**The effective electron mass and band gap of crystals that contain zinc**

For 6 crystals that contain zinc, the table gives the effective electron mass and band gap. These are calculated values, obtained with SCAN in VASP. The crystal structures were relaxed beforehand with PBEsol.

| crystal | electron mass (mₑ) | band gap (eV) |
|---|---|---|
| ZnCd3Se4 (P3m1) | 0.098 | 1.088 |
| Zn3Cd2SeS4 (R3m) | 0.161 | 1.260 |
| Zn4CdS5 (R3m) | 0.194 | 2.126 |
| Zn2Al3GaO8 (Cm) | 0.326 | 2.852 |
| ScZnAlO4 (R3m) | 0.424 | 3.750 |
| NaZn2TlF6 (Pmm2) | 0.608 | 4.394 |

Sorted by effective electron mass, the crystals stand in exactly the same order as sorted by band gap, without exception. If we split the table, the 3 crystals that contain cadmium come to a mean band gap of 1.491 eV, compared with 3.665 eV for the remaining ones. The band gap is largest for NaZn2TlF6, with 4.394 eV, and smallest for ZnCd3Se4, with 1.088 eV.